# Computed effective electron mass and effective hole mass for crystals that contain lithium

For 17 crystals that contain lithium, we calculated the effective electron mass and effective hole mass with PBE, using VASP. The results are collected in the table below. All structures used here were relaxed beforehand with PBEsol. It should be kept in mind that these calculations do not establish whether every crystal listed can be made. Some exist only on paper.

| crystal | electron mass (mₑ) | hole mass (mₑ) |
|---|---|---|
| LiLa4AuO8 (Cmmm) | 1.272 | 4.06 |
| LiZnPO4 (I-4) | 0.533 | 2.83 |
| Li4HN (I4_1/a) | 0.483 | 2.51 |
| Li8GeO6 (P6_3cm) | 0.623 | 2.28 |
| RbLiTa2O6 (R32) | 0.469 | 1.92 |
| Li2TaNbO6 (P4/m) | 0.458 | 1.79 |
| Li2TaNbO6 (R-3) | 0.627 | 1.72 |
| LiAsP3HO10 (C2) | 0.853 | 1.22 |
| Li2AlGaO4 (C2/m) | 0.474 | 1.18 |
| Li2S3 (Cmc2_1) | 0.612 | 1.17 |
| Li2ScInO4 (I-4m2) | 0.430 | 0.87 |
| Na3LiS4 (P-6m2) | 0.431 | 0.85 |
| Li2CdGeS4 (Pmn2_1) | 0.280 | 0.81 |
| Li2CdSnS4 (Pmn2_1) | 0.273 | 0.78 |
| LiLu4AlS8 (F-43m) | 0.406 | 0.59 |
| LiNbS3 (C2/m) | 0.524 | 0.37 |
| LiIn2CuTe4 (I-4) | 0.092 | 0.21 |

Of all entries, LiLa4AuO8 shows the largest effective electron mass and LiIn2CuTe4 the smallest, at 1.272 mₑ and 0.092 mₑ respectively. A larger effective hole mass is mostly accompanied by a larger effective electron mass in this set, though not in every case. An example that departs from the trend is Li4HN. Its effective hole mass of 2.51 mₑ lies above the 1.22 mₑ of LiAsP3HO10, yet its effective electron mass is smaller: 0.483 mₑ against 0.853 mₑ. Taking only the 9 crystals that contain oxygen, the mean effective electron mass comes to 0.638 mₑ. Over all other entries it is 0.388 mₑ.